6 crystals of space group R-3 that contain sulfur with their band gap and lattice parameter c, calculated with r2SCAN in GPAW.

| crystal | band gap (eV) | c (Å) |
|---|---|---|
| Li3SbS3 | 2.3 | 20.18 |
| LuScB2S6 | 2.0 | 19.09 |
| MgCdC2S6 | 1.1 | 18.87 |
| CdHgC2S6 | 0.5 | 19.44 |
| MgMn4S6 | 0.0 | 17.85 |
| MgNi4S6 | 0.0 | 16.22 |

The largest lattice parameter c belongs to Li3SbS3 at 20.18 Å, the smallest lattice parameter c to MgNi4S6 at 16.22 Å. Crystals with a larger band gap mostly have a larger lattice parameter c. An exception is LuScB2S6: its band gap is larger than that of CdHgC2S6 (2.0 eV against 0.5 eV), yet its lattice parameter c is smaller (19.09 Å against 19.44 Å). For the 3 crystals that contain magnesium, the mean lattice parameter c is 17.65 Å, compared with 19.57 Å for the rest.